Formation energy and lattice parameter a of crystals of space group P4mm that contain phosphorus

Here we collect 8 crystals of space group P4mm that contain phosphorus. For each, the formation energy and lattice parameter a were calculated with PET-MAD-S 1.6, using UPET 0.3.1.

| crystal | formation energy (eV/atom) | a (Å) |
|---|---|---|
| K2Na2PBr | -0.93 | 4.9927 |
| BaCd2AsP | -0.65 | 4.4909 |
| Na2Mg2SbP | -0.70 | 4.4607 |
| BaZn2AsP | -0.73 | 4.2241 |
| Li2PbAsP | -0.15 | 3.9078 |
| Zr2Ge2PI | -0.76 | 3.6612 |
| Cu2GeSbP | 0.16 | 3.5850 |
| Cu2GeBiP | 0.18 | 3.5843 |

There is a general tendency for the lattice parameter a to be smaller in crystals whose formation energy is higher. An exception appears with BaCd2AsP and Zr2Ge2PI. The lattice parameter a of BaCd2AsP is larger (4.4909 Å, against 3.6612 Å for Zr2Ge2PI), even though BaCd2AsP has the higher formation energy (-0.65 eV/atom, against -0.76 eV/atom). We should keep in mind that these results do not show whether each crystal can be made. Some are known only from calculations.